For 11 films with (110) faces, the table gives the density of states near the Fermi level and maximum atomic spin moment as calculated with rev-vdW-DF2 in VASP. The crystal structures were relaxed beforehand with PBEsol, a different method from the one used for these values.

| crystal | crystal structure | film | DOS within 0.2 eV of the Fermi level (states/eV per atom) | max. spin moment of an atom (μB) |
|---|---|---|---|---|
| NiRh2(110) | – | 8 Å, Ni at the surface | 1.73 | 0.6 |
| NiPt(110) | P4/mmm | 17.1 Å | 1.62 | 0.7 |
| FeRh2(110) | – | 8 Å, Fe at the surface | 1.34 | 3.0 |
| RaMo2(110) | – | 11 Å, Mo at the surface | 1.00 | 4.0 |
| Fe3Sn(110) | Fm-3m | 8.4 Å | 0.95 | 2.6 |
| V2MnCo(110) | P4/mmm | 8.1 Å | 0.95 | 0.8 |
| MnFeNiPt(110) | P4mm | 11.4 Å | 0.84 | 3.9 |
| HfCo(110) | CsCl type | 13.2 Å | 0.84 | 0.6 |
| Ti8Mn4C3O3(110) | – | 7 Å, Mn at the surface | 0.82 | 2.9 |
| Al2CoCu(110) | P4/mmm | 8.0 Å | 0.54 | 0.2 |
| Mn2Fe5Si7(110) | – | 14 Å, Mn at the surface | 0.48 | 1.3 |

Looking at the maximum atomic spin moment column, the largest value belongs to RaMo2(110) (4.0 μB) and the smallest to Al2CoCu(110) (0.2 μB). For these crystals, the maximum atomic spin moment does not follow the density of states near the Fermi level in any clear way. For the 3 crystals that contain cobalt, the maximum atomic spin moment averages 0.5 μB. The other crystals average 2.4 μB.